Calculations with CHGNet 0.3.0 in the chgnet package were carried out for 9 crystals of two elements. The resulting mean nearest-neighbour distance, elastic constant C12 and elastic constant C11 are summarized in the table. The mean atomic mass is not a result of the calculations but follows directly from the chemical formula.

```
crystal,mean nearest-neighbour distance (Å),mean atomic mass (u),C12 (GPa),C11 (GPa)
GaSb (R-3m),2.60,95.74,36.76,56
InSb (zinc blende),2.88,118.29,39.44,39
CdS (zinc blende),2.57,72.23,39.89,44
NbPb2 (P6_222),3.08,169.10,60.42,64
GaFe3 (Cu3Au type),2.57,59.31,91.76,87
MnPt3 (Cu3Au type),2.78,160.04,143.66,169
ScPt (CsCl type),2.86,120.02,151.02,142
WP (WC type),2.46,107.41,153.92,212
RuSi (CsCl type),2.54,64.58,235.12,253
```

The highest elastic constant C11 in the table is found for RuSi (253 GPa), and the lowest elastic constant C11 for InSb (39 GPa). In most cases, the elastic constant C11 is higher where the elastic constant C12 is higher. One deviation is seen for InSb compared with GaSb: the elastic constant C12 is higher for InSb (39.44 GPa) than for GaSb (36.76 GPa), whereas the elastic constant C11 of InSb (39 GPa) is lower than that of GaSb (56 GPa).